Calculated values: maximum atomic spin moment and mean nearest-neighbour distance of single layers

Calculation setup: PBE, code GPAW. The table gives maximum atomic spin moment and mean nearest-neighbour distance for 9 single layers.

| crystal | max. spin moment of an atom (μB) | mean nearest-neighbour distance (Å) |
|---|---|---|
| CrMoPb2Te6 | 2.5 | 2.80 |
| CrMoSn2Te6 | 2.9 | 2.79 |
| CoI2 | 2.3 | 2.79 |
| CrMoGe2Te6 | 2.9 | 2.62 |
| VRhGe2Te6 | 1.8 | 2.61 |
| VBr3 | 1.9 | 2.55 |
| CrSe2 | 2.4 | 2.49 |
| NbFeS4 | 1.0 | 2.34 |
| NiF2 | 1.7 | 2.04 |

The 4 crystals that contain chromium have a mean maximum atomic spin moment of 2.7 μB, the rest a mean of 1.7 μB. Crystals with a larger maximum atomic spin moment tend to have a larger mean nearest-neighbour distance as well, though not without exceptions. CrSe2 and VRhGe2Te6 do not fit the tendency. The maximum atomic spin moment of CrSe2 is larger (2.4 μB against 1.8 μB), while its mean nearest-neighbour distance is smaller (2.49 Å against 2.61 Å).